For 18 crystals that contain tantalum, the Drude plasma energy, electron–phonon coupling constant, maximum zone-centre phonon frequency without LO shift and phonon-limited resistivity at 300 K were calculated with PBEsol, using the unnamed code, and are given below.

```json
[
  {"crystal": "Ta2Ru", "structure": "I4/mmm", "Drude plasma energy (eV)": 5.79, "electron–phonon coupling λ": 1.732, "max. phonon at Γ, no LO shift (cm⁻¹)": 203.66, "resistivity from phonons at 300 K (μΩ cm)": 50.79},
  {"crystal": "Ta5V", "structure": "Cmmm", "Drude plasma energy (eV)": 7.47, "electron–phonon coupling λ": 1.021, "max. phonon at Γ, no LO shift (cm⁻¹)": 216.64, "resistivity from phonons at 300 K (μΩ cm)": 20.30},
  {"crystal": "TaNb2W", "structure": "Heusler", "Drude plasma energy (eV)": 8.70, "electron–phonon coupling λ": 0.633, "max. phonon at Γ, no LO shift (cm⁻¹)": 221.26, "resistivity from phonons at 300 K (μΩ cm)": 9.15},
  {"crystal": "TaWMo2", "structure": "P2/m", "Drude plasma energy (eV)": 7.02, "electron–phonon coupling λ": 0.195, "max. phonon at Γ, no LO shift (cm⁻¹)": 242.42, "resistivity from phonons at 300 K (μΩ cm)": 4.04},
  {"crystal": "TaNbMo2", "structure": "Heusler", "Drude plasma energy (eV)": 8.25, "electron–phonon coupling λ": 0.264, "max. phonon at Γ, no LO shift (cm⁻¹)": 248.93, "resistivity from phonons at 300 K (μΩ cm)": 4.20},
  {"crystal": "TiTaMo4", "structure": "Cmmm", "Drude plasma energy (eV)": 6.73, "electron–phonon coupling λ": 0.241, "max. phonon at Γ, no LO shift (cm⁻¹)": 266.33, "resistivity from phonons at 300 K (μΩ cm)": 5.75},
  {"crystal": "HfTaMo4", "structure": "Cmmm", "Drude plasma energy (eV)": 6.58, "electron–phonon coupling λ": 0.222, "max. phonon at Γ, no LO shift (cm⁻¹)": 272.24, "resistivity from phonons at 300 K (μΩ cm)": 5.38},
  {"crystal": "TiTaAl2", "structure": "I4/mmm", "Drude plasma energy (eV)": 4.98, "electron–phonon coupling λ": 0.441, "max. phonon at Γ, no LO shift (cm⁻¹)": 320.98, "resistivity from phonons at 300 K (μΩ cm)": 18.77},
  {"crystal": "TaAl3Ni2", "structure": "P4/mmm", "Drude plasma energy (eV)": 4.76, "electron–phonon coupling λ": 0.303, "max. phonon at Γ, no LO shift (cm⁻¹)": 358.17, "resistivity from phonons at 300 K (μΩ cm)": 14.06},
  {"crystal": "TaW2N3", "structure": "P-6m2", "Drude plasma energy (eV)": 6.08, "electron–phonon coupling λ": 1.385, "max. phonon at Γ, no LO shift (cm⁻¹)": 513.14, "resistivity from phonons at 300 K (μΩ cm)": 39.66},
  {"crystal": "TiTaNbN3", "structure": "Amm2", "Drude plasma energy (eV)": 3.26, "electron–phonon coupling λ": 0.280, "max. phonon at Γ, no LO shift (cm⁻¹)": 593.81, "resistivity from phonons at 300 K (μΩ cm)": 28.27},
  {"crystal": "TaBe2", "structure": "cubic Laves", "Drude plasma energy (eV)": 3.21, "electron–phonon coupling λ": 0.336, "max. phonon at Γ, no LO shift (cm⁻¹)": 647.73, "resistivity from phonons at 300 K (μΩ cm)": 39.34},
  {"crystal": "Ta2WN3", "structure": "P-6", "Drude plasma energy (eV)": 4.42, "electron–phonon coupling λ": 0.675, "max. phonon at Γ, no LO shift (cm⁻¹)": 670.14, "resistivity from phonons at 300 K (μΩ cm)": 36.49},
  {"crystal": "TaNbVC2", "structure": "R3m", "Drude plasma energy (eV)": 4.83, "electron–phonon coupling λ": 0.370, "max. phonon at Γ, no LO shift (cm⁻¹)": 670.54, "resistivity from phonons at 300 K (μΩ cm)": 16.12},
  {"crystal": "Ti2TaC2N", "structure": "P-3m1", "Drude plasma energy (eV)": 6.32, "electron–phonon coupling λ": 0.539, "max. phonon at Γ, no LO shift (cm⁻¹)": 671.19, "resistivity from phonons at 300 K (μΩ cm)": 15.34},
  {"crystal": "TiTaN2", "structure": "P-6m2", "Drude plasma energy (eV)": 4.49, "electron–phonon coupling λ": 0.411, "max. phonon at Γ, no LO shift (cm⁻¹)": 695.44, "resistivity from phonons at 300 K (μΩ cm)": 21.22},
  {"crystal": "TaW2CN2", "structure": "P-6m2", "Drude plasma energy (eV)": 4.75, "electron–phonon coupling λ": 0.370, "max. phonon at Γ, no LO shift (cm⁻¹)": 701.30, "resistivity from phonons at 300 K (μΩ cm)": 15.32},
  {"crystal": "Ta2VCN2", "structure": "Amm2", "Drude plasma energy (eV)": 3.54, "electron–phonon coupling λ": 0.270, "max. phonon at Γ, no LO shift (cm⁻¹)": 753.64, "resistivity from phonons at 300 K (μΩ cm)": 22.14}
]
```

The maximum zone-centre phonon frequency without LO shift ranged from 203.66 cm⁻¹ for Ta2Ru to 753.64 cm⁻¹ for Ta2VCN2. Where the Drude plasma energy was higher, the maximum zone-centre phonon frequency without LO shift was usually lower. Ti2TaC2N and TaAl3Ni2 went against this. With a Drude plasma energy of 6.32 eV, Ti2TaC2N exceeded TaAl3Ni2, at 4.76 eV, yet the maximum zone-centre phonon frequency without LO shift of Ti2TaC2N was 671.19 cm⁻¹ and thus higher than the 358.17 cm⁻¹ of TaAl3Ni2. In the comparison of TaW2CN2 with TaBe2, the tendency was broken as well. The Drude plasma energy of TaW2CN2 was higher than that of TaBe2 (4.75 eV against 3.21 eV), but its maximum zone-centre phonon frequency without LO shift was higher (701.30 cm⁻¹ against 647.73 cm⁻¹). Although TaAl3Ni2 and TaNbVC2 were almost equal in Drude plasma energy (4.76 eV and 4.83 eV), their maximum zone-centre phonon frequency without LO shift was not: 358.17 cm⁻¹ for TaAl3Ni2 and 670.54 cm⁻¹ for TaNbVC2. A mean maximum zone-centre phonon frequency without LO shift of 656.95 cm⁻¹ was found for the 7 crystals that contain nitrogen, compared with 333.54 cm⁻¹ for the remaining ones.